The table below lists the change in volume per atom, distance to the site's neighbours and maximum gap near the Fermi level of 8 bismuth-doped crystals that contain sulfur, as calculated with r2SCAN+D3(BJ) in VASP 6.6.1.

\begin{tabular}{lrrrrr}
\hline
crystal & crystal structure & defect & change in volume (\%) & mean distance to neighbours (Å) & max. gap near the Fermi level (eV) \\
\hline
ZrHfS4 & P2/m & Bi-doped, cell of 24 atoms & 1.143 & 2.7553 & 1.33 \\
Zr2HfS6 & P-3m1 & Bi-doped, cell of 36 atoms & 1.617 & 2.6772 & 1.04 \\
Hf2Se3S & P-3m1 & Bi-doped, cell of 36 atoms & 1.672 & 3.0073 & 0.50 \\
W4SeS7 & P3m1 & Bi-doped, cell of 36 atoms & 2.245 & 2.8863 & 0.72 \\
HfS2 & CdI2 type & Bi-doped, cell of 27 atoms & 2.791 & 3.0190 & 0.24 \\
GaS & P6\_3/mmc & Bi-doped, cell of 32 atoms & 3.518 & 2.7203 & 1.15 \\
HgS & P3\_221 & Bi-doped, cell of 24 atoms & 4.042 & 2.7305 & 0.36 \\
WMo3S8 & Imm2 & Bi-doped, cell of 24 atoms & 5.493 & 2.6111 & 0.21 \\
\hline
\end{tabular}

Taken as a whole, the data suggest that a larger maximum gap near the Fermi level is usually accompanied by a smaller change in volume per atom. An exception is Bi-doped GaS compared with Bi-doped Hf2Se3S: its maximum gap near the Fermi level is larger, 1.15 eV against 0.50 eV, yet its change in volume per atom, 3.518 %, is larger than the 1.672 % of Bi-doped Hf2Se3S. The maximum gap near the Fermi level ranges from 0.21 eV for Bi-doped WMo3S8 to 1.33 eV for Bi-doped ZrHfS4.